**Fermi velocity and net spin moment per atom of crystals of the CsCl type**

This table gives calculated Fermi velocity and net spin moment per atom of 6 crystals of the CsCl type. The calculations were done with revPBE in FLEUR MaX-R8.1. Structure relaxation had been done beforehand with PBEsol. The mean atomic mass needs no calculation, since it follows from each formula.

| crystal | mean atomic mass (u) | mean Fermi velocity (×10⁵ m/s) | net moment per atom (μB) |
|---|---|---|---|
| NiAg | 83.28 | 2.336 | 0.1 |
| CoPd | 82.68 | 2.521 | 1.1 |
| MnZn | 60.16 | 3.153 | 1.4 |
| FePt | 125.46 | 3.291 | 1.7 |
| MnNi | 56.82 | 3.484 | 2.2 |
| FeCo | 57.39 | 3.998 | 2.3 |

FeCo and NiAg mark the two ends of the range in Fermi velocity, with 3.998 ×10⁵ m/s and 2.336 ×10⁵ m/s. Ranking the crystals by Fermi velocity reproduces their ranking by net spin moment per atom exactly.